Computed distance to the site's neighbours and change in volume per atom of selected point defects in crystals that contain tellurium

Using PBEsol in Quantum ESPRESSO, I worked out the distance to the site's neighbours and change in volume per atom for 8 point defects in crystals that contain tellurium, and these calculated values make up the table below.

```
crystal	crystal structure	defect	mean distance to neighbours (Å)	change in volume (%)
Cd2TeS	P3m1	5.56% Al	2.53	-0.229
Cd2TeSe	R3m	14.3% N	2.17	-4.393
Zn2TeS	R3m	12.5% Ga	2.58	2.118
AlCuTe2	P3m1	Ni-doped, cell of 36 atoms	2.46	-0.764
Hg2TeSe	R3m	Al-doped, cell of 28 atoms	2.58	-0.851
Zn5Te4Se	R3m	Hg-doped, cell of 40 atoms	2.76	1.068
MgHg4Te5	I-4m2	10% Sb	2.74	-0.535
Zn2Be3Cd2Te7	R3m	14.3% As	2.43	-3.925
```

Broadly speaking, the distance to the site's neighbours and the change in volume per atom rise together, though there are some exceptions. One exception concerns Al-doped Hg2TeSe and Cd2TeS with 5.56% Al. The distance to the site's neighbours is larger for Al-doped Hg2TeSe (2.58 Å) than for Cd2TeS with 5.56% Al (2.53 Å), while the change in volume per atom of Al-doped Hg2TeSe, at -0.851 %, is smaller than that of Cd2TeS with 5.56% Al, at -0.229 %. Zn2TeS with 12.5% Ga comes out with the largest change in volume per atom in the table, 2.118 %, whilst Cd2TeSe with 14.3% N has the smallest change in volume per atom, -4.393 %.